For 12 point defects in crystals that contain gallium, we calculated the outward shift of the neighbours, defect formation energy and maximum shift of a host atom. The calculations used MACE-MPA-0+D3(BJ) and were carried out in MACE.

```
crystal      crystal structure                                                                                                 defect  mean outward shift of neighbours (Å)  defect formation energy (eV)  max. shift of a host atom (Å)
GaAlP2                     R3m                                                                    Ga-on-Al antisite, cell of 28 atoms                                  0.00                           0.3                          0.012
Al3Ga3SbAs5               P3m1                                                      Ga-on-Al antisite (site 1 of 3), cell of 36 atoms                                  0.01                           0.2                          0.021
Ga4TeSe3                  P3m1                                                                    Se-on-Te antisite, cell of 32 atoms                                 −0.06                          −0.7                          0.065
Al2GaAs2P                 P3m1  Al-on-As antisite (next to 3 Al and 1 Ga), +1.5% biaxial strain in the (0001) plane, cell of 24 atoms                                  0.08                           2.3                          0.101
GaP                zinc blende                                                                     P-on-Ga antisite, cell of 32 atoms                                 −0.11                           1.4                          0.107
Mg2AlGa3O8                  Cm                                                      Mg-on-Ga antisite (4-fold site), cell of 28 atoms                                  0.08                          −0.6                          0.111
GaAlN2                      Pm                                                              N vacancy (site 3 of 8), cell of 31 atoms                                 −0.12                           3.6                          0.131
GaInS2                  P6_3mc                                                                    In-on-Ga antisite, cell of 32 atoms                                  0.13                           0.2                          0.142
Sc2AlGaO6                   R3                                                      Al-on-Sc antisite (site 2 of 2), cell of 40 atoms                                 −0.12                           1.6                          0.154
GaIn4As2P3                 R3m                                                       P-on-In antisite (site 1 of 4), cell of 30 atoms                                 −0.14                           1.6                          0.194
GaIn4As5                   R3m                                                             In vacancy (site 2 of 4), cell of 29 atoms                                 −0.40                           2.3                          0.426
GaSe                       R3m                                                             Se vacancy (site 1 of 2), cell of 27 atoms                                 −0.43                           1.4                          0.467
```

There is a clear tendency here. The outward shift of the neighbours is usually smaller when the maximum shift of a host atom is larger. The In-on-Ga antisite in GaInS2 and the Se-on-Te antisite in Ga4TeSe3 break the pattern. The maximum shift of a host atom of the In-on-Ga antisite in GaInS2, 0.142 Å, is larger than the 0.065 Å of the Se-on-Te antisite in Ga4TeSe3. Even so, its outward shift of the neighbours is larger: 0.13 Å against −0.06 Å. The defects carry no charge. Their energies refer to atoms exchanged with the pure elements.